Calculated formation energy and volume per atom are tabulated for 8 crystals of space group F-43m. Calculations were done with LDA in SIESTA. No calculation was needed for the mean atomic mass, which follows directly from the formula.

<table>
<tr><th>crystal</th><th>mean atomic mass (u)</th><th>formation energy (eV/atom)</th><th>volume per atom (Å³)</th></tr>
<tr><td>BaSrHfTiO6</td><td>54.73</td><td>−3.76</td><td>12.780</td></tr>
<tr><td>BaCaScTaO6</td><td>49.93</td><td>−3.67</td><td>12.915</td></tr>
<tr><td>Co4NiCuS8</td><td>43.89</td><td>−0.71</td><td>13.991</td></tr>
<tr><td>CsRbW4O12</td><td>63.65</td><td>−2.65</td><td>14.837</td></tr>
<tr><td>NiCuRh4S8</td><td>56.45</td><td>−0.69</td><td>15.901</td></tr>
<tr><td>ZrSiO4</td><td>30.55</td><td>−3.22</td><td>23.020</td></tr>
<tr><td>Mg2SeS</td><td>39.91</td><td>−1.39</td><td>24.114</td></tr>
<tr><td>CsRbW4S12</td><td>74.36</td><td>−0.68</td><td>25.946</td></tr>
</table>

Of all entries, CsRbW4S12 has the largest volume per atom (25.946 Å³) and BaSrHfTiO6 the smallest (12.780 Å³). Where the volume per atom is larger, the formation energy is usually higher as well. Against this trend, the formation energy of ZrSiO4 (−3.22 eV/atom) is lower than that of Co4NiCuS8 (−0.71 eV/atom), even though the volume per atom of ZrSiO4 (23.020 Å³) is larger than that of Co4NiCuS8 (13.991 Å³). A further exception is found for Mg2SeS and NiCuRh4S8: Mg2SeS has the larger volume per atom (24.114 Å³ against 15.901 Å³), yet its formation energy is lower than that of NiCuRh4S8 (−1.39 eV/atom against −0.69 eV/atom).